## Computed minimum optical phonon frequency, mean nearest-neighbour distance and maximum zone-centre phonon frequency without LO shift in crystals of three elements

The table below lists the minimum optical phonon frequency, mean nearest-neighbour distance and maximum zone-centre phonon frequency without LO shift of 15 crystals of three elements, all calculated with SevenNet-l3i5 in SevenNet.

| crystal | structure | min. optical phonon at Γ (cm⁻¹) | mean nearest-neighbour distance (Å) | max. phonon at Γ, no LO shift (cm⁻¹) |
|---|---|---|---|---|
| GaBAs2 | R3m | 79.5 | 2.195 | 546.62 |
| CuPd2Sn | P4/mmm | 72.4 | 2.793 | 178.51 |
| TaAl2Cu | P4/mmm | 81.8 | 2.743 | 365.98 |
| LiInTe2 | I-42d | 39.8 | 2.794 | 310.83 |
| W2Si3Ge | Pm | 65.7 | 2.628 | 464.89 |
| Fe2CoNi | Heusler | 157.1 | 2.408 | 252.80 |
| Hf3Ru2N5 | Immm | −265.4 | 2.171 | 537.19 |
| CeGa2Ir2 | I4/mmm | 54.6 | 2.644 | 240.43 |
| MgSiP2 | I-42d | 120.7 | 2.338 | 426.58 |
| MgCuP | Pnma | 70.9 | 2.472 | 296.22 |
| InAlN2 | Pmn2_1 | 103.3 | 1.969 | 691.96 |
| In5As4N | Cm | 50.3 | 2.486 | 381.88 |
| Al3Te2S | P-3m1 | 72.2 | 2.753 | 253.72 |
| NbP2O6 | Pbca | −247.6 | 1.715 | 991.32 |
| GdInO3 | C2/m | 55.7 | 2.173 | 608.26 |

Crystals with a higher maximum zone-centre phonon frequency without LO shift tend to have a smaller mean nearest-neighbour distance. Not every pair follows this pattern. Although TaAl2Cu has a higher maximum zone-centre phonon frequency without LO shift than Fe2CoNi, 365.98 cm⁻¹ versus 252.80 cm⁻¹, its mean nearest-neighbour distance of 2.743 Å is larger than that of Fe2CoNi, which is 2.408 Å. At one end of the range stands LiInTe2, with a mean nearest-neighbour distance of 2.794 Å, and at the other NbP2O6, with 1.715 Å. When reading the phonon frequencies in this table, it helps to recall that a negative value marks an imaginary frequency. This tells us that the structure would not remain stable in this form.